The table lists the ionisation energy, band gap and electron affinity of 15 films with (10-10) faces. All values were calculated with r2SCAN in VASP. The crystal structures had been relaxed with PBEsol before these calculations.

| crystal | crystal structure | film | ionisation energy (eV) | band gap (eV) | electron affinity (eV) |
|---|---|---|---|---|---|
| GaIn3N4(10-10) | – | 12 Å, Ga at the surface | 5.59 | 0.5 | 5.07 |
| HgTe(10-10) | wurtzite | 16.0 Å | 5.01 | 0.4 | 4.57 |
| SiO2(10-10) | P3_221 | 11.4 Å | 7.69 | 3.2 | 4.52 |
| InP(10-10) | wurtzite | 14.4 Å | 5.35 | 1.4 | 3.99 |
| Ge3Sn(10-10) | P-3m1 | 14.4 Å, H-capped | 4.36 | 0.4 | 3.97 |
| Ga3As2P(10-10) | P6_3mc | 10.2 Å | 5.15 | 1.3 | 3.89 |
| InSb(10-10) | wurtzite | 12.0 Å | 4.73 | 0.9 | 3.87 |
| MgTe(10-10) | wurtzite | 15.8 Å | 6.14 | 3.1 | 3.07 |
| AlN(10-10) | wurtzite | 5.4 Å | 5.91 | 3.1 | 2.85 |
| SnC(10-10) | wurtzite | 15.4 Å, H-capped | 4.59 | 1.8 | 2.82 |
| KSnAs(10-10) | – | 7 Å, As at the surface | 3.25 | 0.5 | 2.72 |
| BN(10-10) | wurtzite | 11.0 Å | 6.65 | 4.4 | 2.28 |
| SiC(10-10) | P6_3mc | 8.0 Å, H-capped | 5.23 | 3.2 | 2.08 |
| CaLiP(10-10) | P-62m | 18.0 Å | 2.95 | 1.3 | 1.64 |
| BeO(10-10) | wurtzite | 18.7 Å | 7.43 | 6.5 | 0.92 |

The band gap and the ionisation energy tend to rise together. A larger band gap usually goes with a higher ionisation energy. SnC(10-10) and GaIn3N4(10-10) go against this trend. SnC(10-10) has the larger band gap of the two, 1.8 eV against 0.5 eV. Yet its ionisation energy is lower: 4.59 eV against 5.59 eV.